Calculations with PBEsol in Quantum ESPRESSO 7.5 gave the density of states near the Fermi level, substitution energy and change in volume per atom of 12 arsenic-doped crystals, which are collected in this table.

```
crystal    crystal structure                                                                defect  DOS within 0.4 eV of the Fermi level (states/eV per atom)  substitution energy (eV)  change in volume (%)
Nb4CoP                P4/mcc                                            As-doped, cell of 24 atoms                                                      0.876                       1.1                  1.22
AlRu               CsCl type                                            As-doped, cell of 32 atoms                                                      0.667                       0.4                  0.02
RhTe2                   Pa-3                                            As-doped, cell of 24 atoms                                                      0.602                      -0.1                 -1.53
Rh3Pb2Se2               R-3m                                            As-doped, cell of 28 atoms                                                      0.508                       0.6                 -1.24
Pd2Si           antifluorite                                            As-doped, cell of 24 atoms                                                      0.505                       1.2                  1.28
MoN                 P6_3/mmc                                            As-doped, cell of 32 atoms                                                      0.448                       4.3                  4.19
MgRh6P4                P-6m2                                            As-doped, cell of 33 atoms                                                      0.444                       1.0                  0.92
WSiC2                   P3m1  As-doped, −0.5% biaxial strain in the (0001) plane, cell of 32 atoms                                                      0.320                       2.2                  1.86
ZrHfN2                P4/mmm                                            As-doped, cell of 32 atoms                                                      0.305                       5.2                  4.32
ZrHf5N6                 P2/m                                            As-doped, cell of 24 atoms                                                      0.297                       5.2                  5.61
Pd6SiGe2                 P-6                                            As-doped, cell of 27 atoms                                                      0.190                       0.5                  0.13
PdPtGe                  Amm2                                            As-doped, cell of 27 atoms                                                      0.178                       0.7                  0.23
```

In most cases, a larger change in volume per atom went with a higher substitution energy. As-doped AlRu and As-doped Rh3Pb2Se2 went against this. With a change in volume per atom of 0.02 %, As-doped AlRu exceeded As-doped Rh3Pb2Se2, at -1.24 %, yet the substitution energy of As-doped AlRu was 0.4 eV and thus lower than the 0.6 eV of As-doped Rh3Pb2Se2. The 3 crystals that contain nitrogen had a mean change in volume per atom of 4.71 %, the others one of 0.32 %. The calculated change in volume per atom was largest for As-doped ZrHf5N6 (5.61 %) and smallest for As-doped RhTe2 (-1.53 %). Only neutral defects were considered, and their energies assumed exchange of atoms with the pure elements.